## Lattice parameter a, density and band gap for a set of crystals of space group R-3 that contain selenium

This section reports lattice parameter a, density and band gap of 7 crystals of space group R-3 that contain selenium, computed with r2SCAN+D3(BJ) in the unnamed plane-wave code.

```json
[
  {"crystal": "Ni2PtSe6", "a (Å)": 6.251, "density (g/cm³)": 7.7, "band gap (eV)": 0.0},
  {"crystal": "NiPt2Se6", "a (Å)": 6.366, "density (g/cm³)": 8.6, "band gap (eV)": 0.0},
  {"crystal": "ZnGeSe3", "a (Å)": 6.430, "density (g/cm³)": 5.6, "band gap (eV)": 0.2},
  {"crystal": "Zr2HfSe6", "a (Å)": 6.536, "density (g/cm³)": 6.1, "band gap (eV)": 0.7},
  {"crystal": "ScSiSe3", "a (Å)": 6.482, "density (g/cm³)": 4.3, "band gap (eV)": 1.5},
  {"crystal": "AgBiP2Se6", "a (Å)": 6.662, "density (g/cm³)": 5.5, "band gap (eV)": 1.7},
  {"crystal": "MgAsSe3", "a (Å)": 6.488, "density (g/cm³)": 4.5, "band gap (eV)": 1.8}
]
```

There is a tendency for the band gap to be larger in crystals whose lattice parameter a is larger, with some exceptions. Zr2HfSe6 and ScSiSe3 do not follow this tendency. Zr2HfSe6 has the larger lattice parameter a (6.536 Å against 6.482 Å), but its band gap (0.7 eV) is smaller than that of ScSiSe3 (1.5 eV). At the upper end of the lattice parameter a range is AgBiP2Se6 with 6.662 Å. At the lower end is Ni2PtSe6 with 6.251 Å.